Quantum ESPRESSO was used with rev-vdW-DF2 to calculate minimum direct gap and energy above the bulk. The calculations cover 8 sheets that contain zinc. The table below gives the results.

| crystal | form | minimum direct gap (eV) | energy above the bulk (J/m²) |
|---|---|---|---|
| ZnGeCl6 | 2 layers | 2.315 | 0.21 |
| ZnSnTe2 | 2 layers | 0.748 | 0.35 |
| ZnPtO2 | single layer | 1.257 | 0.50 |
| ZnSnSeS | 3 layers | 1.129 | 0.30 |
| ZnPbO2 | single layer | 1.514 | 0.26 |
| ZnCl2 | 3 layers | 4.143 | 0.23 |
| ZnBi2Te4 | single layer | 0.958 | 0.35 |
| ZnSnS2 | single layer | 1.850 | 0.29 |

For ZnPtO2, the energy above the bulk is 0.50 J/m². No other crystal in the table reaches this value. At the other end, ZnGeCl6 has the lowest energy above the bulk, 0.21 J/m². Sorting by minimum direct gap gives a rough picture of the energy above the bulk. Crystals with a larger minimum direct gap mostly have a lower energy above the bulk. ZnPtO2 and ZnSnTe2 are an example of an exception. Although the minimum direct gap of ZnPtO2 is larger, at 1.257 eV against 0.748 eV, its energy above the bulk is higher, at 0.50 J/m² against 0.35 J/m².